The bulk modulus and shear modulus of crystals of space group Cmmm as calculated

Using SevenNet with SevenNet-l3i5, the bulk modulus and shear modulus were calculated for 10 crystals of space group Cmmm, and the table below presents them side by side.

```
crystal,bulk modulus (GPa),shear modulus (GPa)
CrCuF4,53,12
MoTe2O9,133,97
BiAsO4,150,63
Mg3ZnO4,152,83
ZrTeO4,155,64
ZrHfN,172,56
TaNb,185,14
TiMo7,242,36
NbRu3O8,250,64
FeWMoB2,332,108
```

Of all the crystals in the table, FeWMoB2 has the highest shear modulus, at 108 GPa, whereas CrCuF4 has the lowest shear modulus, at 12 GPa. Comparing the shear modulus with the bulk modulus across the table, we find no consistent pattern connecting them. The 3 crystals that contain molybdenum have a mean shear modulus of 80 GPa, compared with 51 GPa for the remaining ones.